## Crystals that contain scandium: Debye temperature and mean nearest-neighbour distance

This table holds calculated values of the Debye temperature and mean nearest-neighbour distance for 14 crystals that contain scandium, obtained with PET-OMat-S in UPET. Calculations of this kind do not show whether all of these crystals can be made, and some of them exist only on paper.

```
crystal     structure  elastic Debye temperature (K)  mean nearest-neighbour distance (Å)
ErScGaAu        F-43m                          181.8                                 3.02
ScGeBiTe4        Cmme                          199.8                                 2.96
ScS         rock salt                          425.5                                 2.61
ScMn2S3          Immm                          426.1                                 2.58
ScTlAg2S4         I-4                          161.1                                 2.51
Sc3TlC          Pm-3m                          444.4                                 2.47
LiScCo4Se8      F-43m                          134.8                                 2.43
Sc2Ga2InN5       R-3m                          594.0                                 2.22
ScWC2        P6_3/mmc                          602.1                                 2.21
Ba2ScTaO6      P4/mmm                          493.0                                 2.19
YSc2AlN4           Cm                          717.6                                 2.15
ScAl4Ga3N8       R-3m                          832.0                                 2.07
Y4Sc2InBN8         Pm                          444.9                                 2.06
ScAl2InN4        P3m1                          587.0                                 1.97
```

The Debye temperature ranges from 134.8 K for LiScCo4Se8 to 832.0 K for ScAl4Ga3N8. The table shows a general tendency for the Debye temperature to decrease as the mean nearest-neighbour distance increases, although not in every case. Compared with LiScCo4Se8, ScS has a larger mean nearest-neighbour distance, 2.61 Å against 2.43 Å, but a Debye temperature that is higher, 425.5 K against 134.8 K. Averaged over the 3 crystals that contain aluminium, the Debye temperature is 712.2 K, compared with 373.4 K for the rest. The mean nearest-neighbour distance hardly separates ScTlAg2S4 (2.51 Å) from Sc3TlC (2.47 Å), yet their Debye temperature does: 161.1 K against 444.4 K.